## Films with (11-20) faces: electron affinity, ionisation energy and band gap

This table holds electron affinity, ionisation energy and band gap for 11 films with (11-20) faces. The values come from r2SCAN+rVV10 calculations run in VASP. All structures used here come from a prior relaxation with r2SCAN.

```json
[
  {"crystal": "MgSe(11-20)", "crystal structure": "–", "film": "8 Å, Se at the surface", "electron affinity (eV)": 3.1, "ionisation energy (eV)": 6.6, "band gap (eV)": 3.474},
  {"crystal": "MgBeHgS3(11-20)", "crystal structure": "P3m1", "film": "3.9 Å", "electron affinity (eV)": 3.3, "ionisation energy (eV)": 6.2, "band gap (eV)": 2.839},
  {"crystal": "Ga2PN(11-20)", "crystal structure": "R3m", "film": "7.0 Å", "electron affinity (eV)": 4.3, "ionisation energy (eV)": 5.5, "band gap (eV)": 1.293},
  {"crystal": "In2AsP(11-20)", "crystal structure": "P3m1", "film": "8.4 Å", "electron affinity (eV)": 3.9, "ionisation energy (eV)": 5.5, "band gap (eV)": 1.585},
  {"crystal": "KInS2(11-20)", "crystal structure": "R-3m", "film": "7.9 Å", "electron affinity (eV)": 2.6, "ionisation energy (eV)": 5.5, "band gap (eV)": 2.919},
  {"crystal": "GaBN2(11-20)", "crystal structure": "P3m1", "film": "4.3 Å", "electron affinity (eV)": 3.6, "ionisation energy (eV)": 5.4, "band gap (eV)": 1.858},
  {"crystal": "AlGa2As3(11-20)", "crystal structure": "P3m1", "film": "10.0 Å", "electron affinity (eV)": 4.3, "ionisation energy (eV)": 5.3, "band gap (eV)": 1.061},
  {"crystal": "Ga2AsN(11-20)", "crystal structure": "R3m", "film": "7.2 Å", "electron affinity (eV)": 4.4, "ionisation energy (eV)": 5.2, "band gap (eV)": 0.781},
  {"crystal": "Al2GaN3(11-20)", "crystal structure": "P-3m1", "film": "8.7 Å", "electron affinity (eV)": 4.0, "ionisation energy (eV)": 4.9, "band gap (eV)": 0.860},
  {"crystal": "Ca3SeS2(11-20)", "crystal structure": "P-6m2", "film": "10.0 Å", "electron affinity (eV)": 2.2, "ionisation energy (eV)": 4.6, "band gap (eV)": 2.387},
  {"crystal": "CsLuS2(11-20)", "crystal structure": "R-3m", "film": "7.9 Å", "electron affinity (eV)": 1.6, "ionisation energy (eV)": 4.4, "band gap (eV)": 2.844}
]
```

The band gap and the electron affinity tend to move in opposite directions: a larger band gap usually comes with a smaller electron affinity. An exception appears with MgSe(11-20) (band gap 3.474 eV, electron affinity 3.1 eV) and Ca3SeS2(11-20) (band gap 2.387 eV, electron affinity 2.2 eV): the crystal with the larger band gap, MgSe(11-20), has the larger electron affinity. MgSe(11-20) tops the table in band gap with 3.474 eV, while Ga2AsN(11-20) comes last with 0.781 eV. The band gap hardly differs between MgBeHgS3(11-20) and CsLuS2(11-20), at 2.839 eV and 2.844 eV, while the electron affinity is 3.3 eV for MgBeHgS3(11-20) and 1.6 eV for CsLuS2(11-20).